Change in volume per atom and distance to the site's neighbours for a set of point defects in crystals that contain tungsten

Listed below are the change in volume per atom and distance to the site's neighbours of 11 point defects in crystals that contain tungsten. All values were obtained from calculations with PET-OMat-S in UPET.

| crystal | crystal structure | defect | change in volume (%) | mean distance to neighbours (Å) |
|---|---|---|---|---|
| ThWB4 | Cmmm | Mn-doped, cell of 24 atoms | −1.8 | 2.4182 |
| Ir3W | P6_3/mmc | V-doped, cell of 24 atoms | −0.8 | 2.7372 |
| WSiC2 | P3m1 | V-doped, cell of 32 atoms | −0.6 | 1.9808 |
| FeW3 | Fm-3m | Ni-doped, cell of 32 atoms | −0.4 | 2.6049 |
| Nb3W | Pmmm | Ta-doped, −0.8% biaxial strain in the (100) plane, cell of 32 atoms | 0.0 | 2.8389 |
| Hf3W3C5 | Cm | 6.67% B | 0.7 | 2.2529 |
| TaW2 | Fmmm | 12.5% Nb, −1.2% biaxial strain in the (001) plane | 0.8 | 2.9707 |
| W4Si7Ge | Amm2 | Ga-doped, cell of 24 atoms | 0.8 | 2.6739 |
| Ti4WC5 | R-3m | 8.33% Nb | 0.8 | 2.2055 |
| TaWMo3P5 | P3m1 | 6.67% Se | 0.9 | 2.5669 |
| NbWSi4 | C2/m | 12.5% Ga | 1.8 | 2.6956 |

Of the crystals listed, NbWSi4 with 12.5% Ga has the largest change in volume per atom, at 1.8 %, and Mn-doped ThWB4 the smallest, at −1.8 %. Within this table, the distance to the site's neighbours gives no clear indication of the change in volume per atom.